The table below lists the mean nearest-neighbour distance, band gap and density of 7 crystals of space group R3m, as calculated with PBEsol in VASP.

```
crystal,mean nearest-neighbour distance (Å),band gap (eV),density (g/cm³)
Cd4Se3S,2.593,0.510,5.453
TaMoN,2.135,0.000,12.899
Ta3WMo3,2.725,0.000,14.809
Si3Ge2,2.378,0.315,3.623
AlIn3As2P2,2.523,0.305,4.759
Cs4SnTeS3,2.966,1.814,4.026
TiWN,2.079,0.000,11.405
```

A tendency can be seen in the table: a larger band gap mostly comes with a lower density. Cd4Se3S and Si3Ge2 form an exception: with band gap values of 0.510 eV and 0.315 eV, the density of Cd4Se3S (5.453 g/cm³) is higher than that of Si3Ge2 (3.623 g/cm³).